The table below lists minimum direct gap, electron affinity and ionisation energy for 13 films with (010) faces, calculated with PBE in CP2K 2026.2. Before these calculations, all structures were relaxed with PBEsol.

| crystal | crystal structure | film | minimum direct gap (eV) | electron affinity (eV) | ionisation energy (eV) |
|---|---|---|---|---|---|
| V2CdO6(010) | C2/m | 3.5 Å | 2.5 | 5.1 | 7.63 |
| TiO2(010) | Pbcn | 8.2 Å | 2.6 | 4.5 | 7.11 |
| Sc2Sb2Te5Se(010) | Cm | 6.0 Å | 0.4 | 4.5 | 4.85 |
| AlGa3As2P2(010) | Cm | 9.8 Å | 1.3 | 4.4 | 5.24 |
| NaBiS2(010) | Fdd2 | 11.6 Å | 0.9 | 4.1 | 4.99 |
| TaAlO4(010) | C2/c | 10.0 Å | 3.3 | 3.8 | 7.02 |
| Al4AsP3(010) | Cm | 3.9 Å | 2.3 | 3.8 | 5.97 |
| Si3Sn(010) | Fmm2 | 9.6 Å, H-capped | 1.0 | 3.7 | 4.54 |
| AlBN2(010) | Cm | 4.0 Å | 1.0 | 3.7 | 4.74 |
| AlGa2N3(010) | Imm2 | 18.9 Å | 2.2 | 3.7 | 5.85 |
| Zn2SiO4(010) | Pbam | 4.7 Å | 1.8 | 3.4 | 5.20 |
| SiGe4Sn(010) | Imm2 | 4.1 Å, H-capped | 1.4 | 3.3 | 4.71 |
| KHS(010) | P2_1/m | 4.9 Å | 3.2 | 1.8 | 4.97 |

TaAlO4(010) has the largest minimum direct gap here, at 3.3 eV, and Sc2Sb2Te5Se(010) the smallest, at 0.4 eV. Broadly, a higher ionisation energy comes with a larger minimum direct gap in this table, although the pattern is not strict.

NaBiS2(010) and SiGe4Sn(010) go against this tendency. NaBiS2(010) has the higher ionisation energy (4.99 eV against 4.71 eV), yet its minimum direct gap is smaller (0.9 eV against 1.4 eV). NaBiS2(010) and KHS(010) have nearly the same ionisation energy (4.99 eV and 4.97 eV), but their minimum direct gaps differ clearly, 0.9 eV against 3.2 eV.